The following table gives calculated mean nearest-neighbour distance, density and formation energy for 12 crystals of space group I-4m2 that contain arsenic. The calculations used SevenNet-0 and were carried out with SevenNet 0.13.0. The column of mean atomic mass is computed from composition, not from the calculations.

```
crystal      mean atomic mass (u)  mean nearest-neighbour distance (Å)  density (g/cm³)  formation energy (eV/atom)
GaIn4As2P3                   77.2                               2.5572             4.85                       −0.24
In5AsP4                      77.3                               2.5867             4.76                       −0.22
LaGdAs2O8                    47.8                               1.8404             5.39                       −2.39
GaIn4Bi3As2                 130.6                               2.7805             6.36                       −0.06
Al3SbAs2                     58.8                               2.5197             3.83                       −0.38
BaMnCoAs2                    80.2                               2.5753             6.48                       −0.62
RbFeNiAs2                    70.0                               2.5723             5.53                       −0.40
Ga3SbAs2                     80.1                               2.5303             5.19                       −0.26
BaMnIrAs2                   106.9                               2.6560             8.11                       −0.63
AlGa2Sb2As                   80.8                               2.7759             5.97                        0.03
In3SbAs2                    102.7                               2.7229             5.36                       −0.18
Al2GaAs3                     58.1                               2.4797             4.09                       −0.45
```

The formation energy and the mean nearest-neighbour distance broadly increase together: where the formation energy is higher, the mean nearest-neighbour distance is usually larger. One case that departs from this is Ga3SbAs2, whose formation energy of −0.26 eV/atom exceeds the −0.63 eV/atom of BaMnIrAs2, while its mean nearest-neighbour distance of 2.5303 Å is smaller than the 2.6560 Å of BaMnIrAs2.